Net spin moments per atom for a set of crystals that contain germanium

The table lists the net spin moments per atom of 10 crystals that contain germanium, calculated with PBEsol in GPAW. The column of mean atomic mass is derived from the formula and is not a result of the calculations. Calculations of this kind do not show whether all of these crystals can be made. Some of them exist only on paper.

```
crystal,structure,net moment per atom (μB),mean atomic mass (u)
Mn4Si3Ge,R3,0.477,47.08
Cr2Co2SiGe,P-3m1,0.673,53.76
TiCo6Si3Ge3,P6mm,0.002,54.12
Co2SiGe,P4/mmm,0.301,54.65
ScFeGe,P-62m,0.511,57.81
Co4SiGe3,Im-3m,0.317,60.21
ScCrGe2,Cmcm,0.403,60.55
TiCo6SiGe5,P6mm,0.026,60.98
Fe3Rh3Si2Ge,P-6,0.926,67.23
SrHfFe4Ge4,C2/m,0.668,78.00
```

Highest value of net spin moment per atom: Fe3Rh3Si2Ge, 0.926 μB. Lowest value: TiCo6Si3Ge3, 0.002 μB. Between the net spin moment per atom and the mean atomic mass there is no clear relation in this data. Compare Cr2Co2SiGe and SrHfFe4Ge4: net spin moment per atom 0.673 μB and 0.668 μB, mean atomic mass 53.76 u and 78.00 u. The first pair is close, the second is not. For the 3 crystals that contain iron, the net spin moment per atom averages 0.702 μB, compared with 0.314 μB for all others.